# Point defects in crystals that contain silicon compared by substitution energy, distance to the site's neighbours and change in volume per atom

Using UPET 0.3.1 at the PET-OMAD-S level, the substitution energy, distance to the site's neighbours and change in volume per atom were obtained for 9 point defects in crystals that contain silicon. They are listed below.

| crystal | crystal structure | defect | substitution energy (eV) | mean distance to neighbours (Å) | change in volume (%) |
|---|---|---|---|---|---|
| Si5Ge | P-3m1 | Bi-doped, cell of 36 atoms | 1.57 | 2.638 | 2.0 |
| Si3Ge2 | R-3m | Bi-doped, cell of 30 atoms | 1.40 | 2.675 | 2.6 |
| Si | diamond | Sb-doped, cell of 32 atoms | 0.87 | 2.567 | 1.7 |
| NaAlSi | P4/nmm | Ge-doped, cell of 24 atoms | 0.61 | 2.570 | 0.7 |
| TiTaSi4 | F222 | Ga-doped, cell of 36 atoms | 0.48 | 2.693 | 0.5 |
| Si3C | P-4m2 | Ga-doped, +1.2% biaxial strain in the (001) plane, cell of 32 atoms | 0.25 | 2.108 | 1.0 |
| SiGe7 | P3m1 | Al-doped, cell of 32 atoms | 0.15 | 2.446 | 0.7 |
| Si9Ge | Cm | P-doped, cell of 30 atoms | 0.12 | 2.331 | -0.6 |
| Si3Sn | C2/m | Al-doped, cell of 32 atoms | -0.13 | 2.504 | -1.3 |

The change in volume per atom and the substitution energy tend to rise together. Compare Ga-doped Si3C with Ge-doped NaAlSi: the change in volume per atom is 1.0 % and 0.7 % respectively, so Ga-doped Si3C has the larger change in volume per atom, yet its substitution energy is lower (0.25 eV against 0.61 eV).

Energies are given for neutral defects, taking the pure elements as the source and sink of atoms.